# Band gap, volume per atom and effective electron mass for crystals that contain oxygen

This table gives the band gap, volume per atom and effective electron mass of 15 crystals that contain oxygen. The values come from HSE06 calculations run in VASP. The mean atomic mass was taken from the formula, not from the calculations.

| crystal | band gap (eV) | mean atomic mass (u) | volume per atom (Å³) | electron mass (mₑ) |
|---|---|---|---|---|
| LaCuO2 (R-3m) | 3.94 | 58.61 | 18.096 | 0.692 |
| Zr3SnO8 (Immm) | 4.31 | 43.36 | 12.619 | 0.637 |
| TiO2 (I4_1/amd) | 3.71 | 26.62 | 11.326 | 0.607 |
| SiO2 (Fd-3m) | 7.19 | 20.03 | 16.860 | 0.600 |
| Ca2SiO4 (I4/mmm) | 6.15 | 24.61 | 10.601 | 0.597 |
| SrTiO3 (I4/mcm) | 3.36 | 36.70 | 11.839 | 0.573 |
| SiO2 (C222_1) | 7.40 | 20.03 | 15.578 | 0.566 |
| SrTiO3 (cubic perovskite) | 3.33 | 36.70 | 11.845 | 0.566 |
| CaO (rock salt) | 5.32 | 28.04 | 13.892 | 0.543 |
| SrO (rock salt) | 4.77 | 51.81 | 17.233 | 0.502 |
| SrO (CsCl type) | 4.28 | 51.81 | 15.008 | 0.497 |
| GeO2 (P4_12_12) | 5.52 | 34.88 | 15.618 | 0.454 |
| Be4SO3 (P-43m) | 3.99 | 14.51 | 8.524 | 0.444 |
| Ca2GeO4 (I4/mmm) | 5.10 | 30.97 | 11.672 | 0.409 |
| SnO2 (rutile) | 2.94 | 50.24 | 12.054 | 0.228 |

The largest effective electron mass in the table belongs to LaCuO2, at 0.692 mₑ. The smallest belongs to SnO2, at 0.228 mₑ. Knowing the volume per atom of a crystal here gives no clear hint about its effective electron mass. The volume per atom is almost equal for SrTiO3 (I4/mcm) (11.839 Å³) and SnO2 (12.054 Å³). The effective electron mass is 0.573 mₑ for SrTiO3 (I4/mcm) and 0.228 mₑ for SnO2.